# The density and volume per atom of crystals of space group P-3m1 that contain oxygen

For 14 crystals of space group P-3m1 that contain oxygen I calculated the density and volume per atom with PBEsol, running the calculations in VASP 6.6.1. The results are in the table that follows. Unlike the other columns, the mean atomic mass follows from the formula alone.

| crystal | mean atomic mass (u) | density (g/cm³) | volume per atom (Å³) |
|---|---|---|---|
| Ti2O3 | 29 | 4.4 | 10.9 |
| ZrTiO4 | 34 | 2.1 | 27.3 |
| Na2PdGeO4 | 36 | 4.3 | 13.8 |
| TiSnO4 | 38 | 2.4 | 26.5 |
| MgZnCdO3 | 42 | 6.5 | 10.7 |
| LuScMn2O6 | 43 | 6.3 | 11.3 |
| GaInCu2O4 | 47 | 6.3 | 12.3 |
| Ti3SbO2 | 50 | 6.5 | 12.6 |
| Sr3HfNb2O9 | 51 | 6.5 | 13.2 |
| LaIn2AsO6 | 54 | 6.2 | 14.4 |
| ZnCu2PbO4 | 58 | 6.9 | 14.0 |
| Sb2O3 | 58 | 7.0 | 13.9 |
| Ba3Ta2NiO9 | 65 | 8.1 | 13.3 |
| Ba3SrBi2O9 | 71 | 7.1 | 16.5 |

- Of all the crystals here, Ba3Ta2NiO9 has the highest density (8.1 g/cm³), while ZrTiO4 has the lowest (2.1 g/cm³).
- A higher density usually goes with a higher mean atomic mass here.
- The tendency does not hold for MgZnCdO3 and LaIn2AsO6. The density of MgZnCdO3 is 6.5 g/cm³ and that of LaIn2AsO6 is 6.2 g/cm³, but the mean atomic mass of MgZnCdO3, 42 u, is lower than the 54 u of LaIn2AsO6.
- Although the atoms of LaIn2AsO6 are heavier than those of MgZnCdO3, LaIn2AsO6 is less dense. This follows from its larger volume per atom: 14.4 Å³, compared with 10.7 Å³.
- The tendency is likewise broken by Ti2O3 and TiSnO4: the density is higher for Ti2O3 (4.4 g/cm³) than for TiSnO4 (2.4 g/cm³), but the mean atomic mass is lower for Ti2O3 (29 u) than for TiSnO4 (38 u).
- The volume per atom explains why TiSnO4 is less dense than Ti2O3 despite its heavier atoms. It is 26.5 Å³ for TiSnO4 but only 10.9 Å³ for Ti2O3.